The table lists the distance to the site's neighbours, maximum atomic spin moment, gap between filled and empty levels and change in volume per atom of 13 ruthenium-doped crystals that contain oxygen, calculated with PBEsol in the unnamed code.

| crystal | crystal structure | defect | mean distance to neighbours (Å) | max. spin moment of an atom (μB) | gap between filled and empty levels (eV) | change in volume (%) |
|---|---|---|---|---|---|---|
| LiNbO3 | R3c | Ru-doped, cell of 40 atoms | 1.9517 | 1.52 | 0.69 | −0.98 |
| KNbO3 | Amm2 | Ru-doped, cell of 40 atoms | 1.9653 | 1.42 | 0.53 | −1.66 |
| LiLa2FeO6 | R-3 | Ru-doped, cell of 40 atoms | 1.9312 | 2.23 | 0.00 | 1.97 |
| LaNbO4 | I4_1/a | Ru-doped, cell of 48 atoms | 1.8298 | 0.48 | 0.02 | 0.04 |
| SnO2 | P4_2/mnm | Ru-doped, cell of 24 atoms | 1.9952 | 1.20 | 0.29 | −1.59 |
| ZrO2 | P4_2/nmc | Ru-doped, cell of 48 atoms | 1.9561 | 1.16 | 0.21 | 0.81 |
| MgTa2O6 | P4_2/mnm | Ru-doped, cell of 36 atoms | 1.9502 | 1.61 | 0.62 | −0.79 |
| MgMn4O6 | P-1 | Ru-doped, cell of 33 atoms | 2.0690 | 3.65 | 0.33 | −2.72 |
| V2Mn2O7 | C2/m | Ru-doped, cell of 33 atoms | 1.8482 | 3.67 | 0.00 | 0.52 |
| SrTiO3 | I4/mcm | Ru-doped, cell of 40 atoms | 1.9595 | 1.13 | 0.00 | 0.10 |
| V2O5 | Pmmn | Ru-doped, cell of 28 atoms | 1.8787 | 0.37 | 0.15 | −1.45 |
| Al2O3 | R-3c | Ru-doped, cell of 70 atoms | 2.0226 | 0.66 | 0.22 | 0.98 |
| LaAlO3 | R-3c | Ru-doped, cell of 40 atoms | 2.0069 | 0.61 | 0.00 | 1.84 |

The change in volume per atom ranges from −2.72 % for Ru-doped MgMn4O6 to 1.97 % for Ru-doped LiLa2FeO6. There is a tendency for the change in volume per atom to be smaller when the gap between filled and empty levels is larger.

Ru-doped LiNbO3 and Ru-doped MgMn4O6 go against this tendency. Ru-doped LiNbO3 has the larger gap between filled and empty levels (0.69 eV against 0.33 eV), yet its change in volume per atom is larger: −0.98 % against −2.72 %. The mean change in volume per atom is 1.28 % among the 3 crystals that contain lanthanum and −0.68 % among the rest.